Summary of minimum direct gap and effective electron mass in crystals that contain sodium

The table lists minimum direct gap and effective electron mass for 6 crystals that contain sodium, calculated with mBJ in VASP. All crystal structures had been relaxed with PBEsol before these calculations.

\begin{tabular}{lrrr}
\hline
crystal & structure & minimum direct gap (eV) & electron mass (mₑ) \\
\hline
NaSbS2 & R-3m & 1.837 & 0.34 \\
NaPb2BiO6 & P4mm & 2.049 & 0.35 \\
Na2CaSe2 & Ibam & 4.098 & 0.42 \\
Na2O & antifluorite & 5.122 & 0.54 \\
NaF & rock salt & 11.105 & 0.69 \\
Na2CO3 & C2/m & 7.561 & 3.44 \\
\hline
\end{tabular}

Broadly, a crystal with a larger effective electron mass also has a larger minimum direct gap. This does not hold for Na2CO3 and NaF. Although Na2CO3 has the larger effective electron mass (3.44 mₑ against 0.69 mₑ), its minimum direct gap of 7.561 eV is smaller than the 11.105 eV of NaF. With 3.44 mₑ, Na2CO3 tops the table in effective electron mass. At the bottom is NaSbS2, with 0.34 mₑ.